Below are calculated values for 10 crystals of space group R-3m that contain silver. The table gives the elastic constant C13 and shear modulus, computed with SevenNet-l3i5 in SevenNet. The mean atomic mass comes from the formula, not from the calculations.

```
crystal     C13 (GPa)  mean atomic mass (u)  shear modulus (GPa)
AgBiO2             77                    87                   17
NiAg               81                    83                   44
EuAgO2             69                    73                   22
InAgO2             78                    64                   28
GaAgO2             81                    52                   43
AlGa3Ag4O8         81                    50                   46
Al4CoAg            80                    46                   27
YAgF4              44                    45                   19
Al3GaAg4O8         75                    44                   51
AgHF2              40                    37                    5
```

As a tendency, the shear modulus is higher in crystals whose elastic constant C13 is higher. Compare GaAgO2 with Al3GaAg4O8. The elastic constant C13 is 81 GPa for GaAgO2 and 75 GPa for Al3GaAg4O8. The shear modulus is 43 GPa for GaAgO2 and 51 GPa for Al3GaAg4O8, so it is lower for the crystal with the higher elastic constant C13. Compare AlGa3Ag4O8 (elastic constant C13 81 GPa, shear modulus 46 GPa) with Al4CoAg (elastic constant C13 80 GPa, shear modulus 27 GPa). The elastic constants C13 nearly match, the shear moduli do not. Al3GaAg4O8 has the highest shear modulus in the table, 51 GPa. AgHF2 has the lowest, 5 GPa. The 3 crystals that contain gallium have a mean shear modulus of 47 GPa. The others have a mean of 23 GPa.